Calculated surface energy and mean nearest-neighbour distance for films with (001) faces that contain platinum

We ran EAM calculations in LAMMPS for 9 films with (001) faces that contain platinum. The table gives the resulting surface energy and mean nearest-neighbour distance for each of them.

\begin{tabular}{lrrrr}
\hline
crystal & crystal structure & film & surface energy (J/m²) & mean nearest-neighbour distance (Å) \\
\hline
Pt2Mo(001) & Immm & 16.5 Å & 2.279 & 2.6988 \\
Pd2Pt3(001) & C2/m & 13.1 Å & 2.034 & 2.7135 \\
Pt(001) & fcc & 9.8 Å & 1.651 & 2.6967 \\
Ni3CuPt2(001) & P2/m & 6.2 Å & 2.559 & 2.4942 \\
Fe2CoPt(001) & Cmcm & 6.1 Å & 2.281 & 2.4355 \\
AuPt3(001) & C2/c & 9.1 Å & 1.073 & 2.7564 \\
Ag2Pt3(001) & C2/m & 13.5 Å & 1.482 & 2.7210 \\
Pd2Pt(001) & I4/mmm & 17.8 Å & 1.390 & 2.7329 \\
Co3Ni2Pt(001) & I4\_1/amd & 21.0 Å & 2.038 & 2.5049 \\
\hline
\end{tabular}

In most cases, the crystal with the larger mean nearest-neighbour distance has the lower surface energy. An exception: Pt2Mo(001) has a mean nearest-neighbour distance of 2.6988 Å and Pt(001) one of 2.6967 Å, so the mean nearest-neighbour distance of Pt2Mo(001) is larger. Even so, the surface energy of Pt2Mo(001) (2.279 J/m²) is higher than that of Pt(001) (1.651 J/m²). Although Pt2Mo(001) and Pt(001) are close in mean nearest-neighbour distance, at 2.6988 Å and 2.6967 Å, their surface energy is quite different (2.279 J/m² and 1.651 J/m²). AuPt3(001) has the largest mean nearest-neighbour distance of all entries (2.7564 Å), while Fe2CoPt(001) has the smallest (2.4355 Å).